The change in volume per atom, maximum gap near the Fermi level and distance to the site's neighbours reported here for 7 point defects in crystals that contain gallium are calculated values. I obtained them with r2SCAN+rVV10, as implemented in the unnamed plane-wave code, and list them in the table.

```
crystal     crystal structure                                                               defect  change in volume (%)  max. gap near the Fermi level (eV)  mean distance to neighbours (Å)
MnGa2Se4                  I-4                                           Al-doped, cell of 35 atoms                 −0.58                                1.55                            2.417
AlGa2In3N6                 Cm                                           Hg-doped, cell of 36 atoms                  2.20                                0.42                            2.248
Ga2O3                    C2/m                                                             12.5% Ni                 −0.99                                0.79                            1.969
LaGaO3                   R-3c                                           Al-doped, cell of 40 atoms                 −0.92                                4.80                            1.911
Ga3InTeS3                P3m1                                           Zn-doped, cell of 32 atoms                 −1.32                                1.14                            2.395
GaCuTe2                 I-42d  Co-doped, +1.6% biaxial strain in the (001) plane, cell of 32 atoms                 −0.08                                0.33                            2.549
InGaZnO4                  R3m                                           Hf-doped, cell of 49 atoms                  0.72                                1.77                            2.110
```

In this table I find no clear relation between the change in volume per atom and the maximum gap near the Fermi level. At 2.20 %, the change in volume per atom of Hg-doped AlGa2In3N6 is the largest in the table. The smallest change in volume per atom, −1.32 %, belongs to Zn-doped Ga3InTeS3.